# Band gaps for a set of crystals of space group R-3

For 8 crystals of space group R-3, the band gaps were calculated with PBE using FLEUR MaX-R8.1 and are given below. The mean atomic mass listed in the table is obtained from the formula alone. It is usual for PBE to give band gaps smaller than the measured values.

| crystal | band gap (eV) | mean atomic mass (u) |
|---|---|---|
| Ta3Ni4 | 0.000 | 111.09 |
| Y3Pd4 | 0.000 | 98.91 |
| NiCu5Sn6 | 0.000 | 90.72 |
| GaInO3 | 1.487 | 46.51 |
| MgSnO3 | 2.575 | 38.20 |
| MgGeO3 | 3.661 | 28.99 |
| Si | 0.000 | 28.09 |
| MgSiO3 | 5.714 | 20.08 |

In the series MgSiO3 5.714 eV, MgGeO3 3.661 eV, MgSnO3 2.575 eV, one element is replaced by the next one down its group, and the band gap falls at each step. A general tendency is observed for the mean atomic mass to fall as the band gap rises. An exception is formed by GaInO3 and Si: GaInO3 has the larger band gap (1.487 eV against 0.000 eV), yet its mean atomic mass is higher (46.51 u against 28.09 u). The mean band gap is 3.983 eV among the 3 crystals that contain magnesium and 0.297 eV among the others.